We calculated the lattice parameter a, formation energy and minimum direct gap of 7 crystals with the cubic perovskite structure with SCAN, using GPAW 26.7.0. The table collects the results.

| crystal | a (Å) | formation energy (eV/atom) | minimum direct gap (eV) |
|---|---|---|---|
| CsPbCl3 | 5.6412 | -1.738 | 2.264 |
| KPbCl3 | 5.6156 | -1.607 | 2.257 |
| CsPbBr3 | 5.9181 | -1.546 | 1.868 |
| KPbBr3 | 5.8935 | -1.412 | 1.843 |
| CsPbI3 | 6.3185 | -1.260 | 1.512 |
| BaLiH3 | 4.0031 | -0.624 | 3.069 |
| LiSrH3 | 3.7897 | -0.614 | 3.449 |

The lattice parameter a ranges from 3.7897 Å for LiSrH3 up to 6.3185 Å for CsPbI3. Crystals with a larger minimum direct gap mostly have a smaller lattice parameter a. KPbCl3 and CsPbCl3 are one counterexample. The minimum direct gap of CsPbCl3 (2.264 eV) is larger than that of KPbCl3 (2.257 eV), but the lattice parameter a of CsPbCl3 (5.6412 Å) is larger than that of KPbCl3 (5.6156 Å). The 3 crystals that contain caesium have a mean lattice parameter a of 5.9593 Å. The others average 4.8255 Å.